### Formation energy, density of states near the Fermi level and volume per atom of crystals of space group P4/mmm

Calculations with r2SCAN, carried out in the unnamed code, yielded the formation energy, density of states near the Fermi level and volume per atom of the 8 crystals of space group P4/mmm shown in the table.

| crystal | formation energy (eV/atom) | DOS within 0.2 eV of the Fermi level (states/eV per atom) | volume per atom (Å³) |
|---|---|---|---|
| PbBi | 0.09 | 0.488 | 31.70 |
| CdCuPb2O4 | -0.86 | 0.103 | 16.44 |
| LiCdPt6 | -0.34 | 0.703 | 15.16 |
| Ti5Ir3 | -0.82 | 0.590 | 15.15 |
| Li5HfAs2N | -0.87 | 0.074 | 14.92 |
| MgTi6AlC2 | -0.57 | 0.546 | 14.87 |
| La2TiRuO6 | -2.93 | 0.260 | 12.31 |
| Nb4CN3 | -1.01 | 0.442 | 10.86 |

The largest volume per atom in the table is found for PbBi (31.70 Å³), the smallest for Nb4CN3 (10.86 Å³). Crystals with a higher formation energy tend to have a larger volume per atom as well. The tendency is not followed by MgTi6AlC2 and CdCuPb2O4. Although the formation energy of MgTi6AlC2 is higher (-0.57 eV/atom against -0.86 eV/atom), its volume per atom is smaller than that of CdCuPb2O4 (14.87 Å³ against 16.44 Å³).